## Computed band gaps for crystals that contain indium

The following table gives calculated values of band gaps for 13 crystals that contain indium. The calculations were carried out in GPAW at the SCAN level. The structures used here were not relaxed in the present calculations but had previously been relaxed with PBEsol. The column giving the mean atomic mass is determined by the formula of each crystal rather than by the calculations.

```json
[
  {"crystal": "AlInCu2O4", "structure": "P-3m1", "band gap (eV)": 0.95, "mean atomic mass (u)": 42},
  {"crystal": "InN", "structure": "rock salt", "band gap (eV)": 0.35, "mean atomic mass (u)": 64},
  {"crystal": "TaVIn2O8", "structure": "Amm2", "band gap (eV)": 3.67, "mean atomic mass (u)": 49},
  {"crystal": "LuGaIn2O6", "structure": "R3", "band gap (eV)": 2.62, "mean atomic mass (u)": 57},
  {"crystal": "GaInSbAs", "structure": "Pmm2", "band gap (eV)": 0.00, "mean atomic mass (u)": 95},
  {"crystal": "Al2InSbAs2", "structure": "Imm2", "band gap (eV)": 0.83, "mean atomic mass (u)": 73},
  {"crystal": "VInO4", "structure": "Cmcm", "band gap (eV)": 3.56, "mean atomic mass (u)": 38},
  {"crystal": "GaInN2", "structure": "P-4m2", "band gap (eV)": 0.64, "mean atomic mass (u)": 53},
  {"crystal": "GaIn2P3", "structure": "I-4m2", "band gap (eV)": 1.21, "mean atomic mass (u)": 65},
  {"crystal": "Al2GaInSbAs3", "structure": "Amm2", "band gap (eV)": 0.78, "mean atomic mass (u)": 73},
  {"crystal": "La2GaInO6", "structure": "R3", "band gap (eV)": 3.81, "mean atomic mass (u)": 56},
  {"crystal": "Ga2InAs3", "structure": "I-4m2", "band gap (eV)": 0.33, "mean atomic mass (u)": 80},
  {"crystal": "ScGa2InSe6", "structure": "R3", "band gap (eV)": 0.90, "mean atomic mass (u)": 77}
]
```

On the whole, the mean atomic mass is lower where the band gap is larger, even if not every pair of crystals follows this pattern. Not all crystals follow the trend, as GaIn2P3 and GaInN2 show. The band gap is larger for GaIn2P3 (1.21 eV versus 0.64 eV), but the mean atomic mass of GaIn2P3, 65 u, is higher than that of GaInN2, 53 u. The calculated band gap reaches its largest value for La2GaInO6, namely 3.81 eV, and its smallest for GaInSbAs, namely 0.00 eV. The 5 crystals that contain oxygen have a mean band gap of 2.92 eV, while the remaining crystals average 0.63 eV.